Using VASP with r2SCAN, we calculated the band gaps of 6 crystals that contain indium. The table summarises these values. The crystal structures were not relaxed with the same method. That step had already been done with PBE. We should keep in mind that the mean atomic mass comes from the formula alone, not from the calculations.

```
crystal	mean atomic mass (u)	band gap (eV)
InHF2 (P4/mmm)	38.46	1.666
Al4Ga2InAs6P (Cm)	60.19	1.425
Al3GaIn2As6 (Cm)	69.15	0.967
AlIn3As2P2 (Amm2)	72.90	0.854
Na8InHg3Pb4 (P-6m2)	108.08	0.000
Li2In2Sn2Sb3As (Fmm2)	92.11	0.000
```

There is a general tendency for the band gap to be smaller in crystals whose mean atomic mass is higher.